Calculated formation energy, density, volume per atom and density of states near the Fermi level of crystals that contain rhenium

Calculations with HSE06, run in the unnamed plane-wave code, supplied the formation energy, density, volume per atom and density of states near the Fermi level of the 6 crystals that contain rhenium collected in the table below.

```
crystal  structure  formation energy (eV/atom)  density (g/cm³)  volume per atom (Å³)  DOS within 0.2 eV of the Fermi level (states/eV per atom)
Pt3Re       I4/mmm                     -0.0790           21.703                  14.8                                                        0.5
Re3Ge        Pm-3n                      0.4913           18.051                  14.5                                                        0.8
Re3Sn        Pm-3n                      0.6895           17.730                  15.9                                                        0.9
Re3Si        Pm-3n                      0.2182           17.381                  14.0                                                        0.7
VRe      CsCl type                     -0.5431           14.439                  13.6                                                        0.3
Re2SiGe       P2_1                     -0.1242           14.027                  14.0                                                        0.5
```

In most cases, the crystals with the higher formation energy are also the ones with the higher density of states near the Fermi level. Replacing a single element with the next one down its group of the periodic table raises the formation energy at every step: Re3Si 0.2182 eV/atom, Re3Ge 0.4913 eV/atom, Re3Sn 0.6895 eV/atom.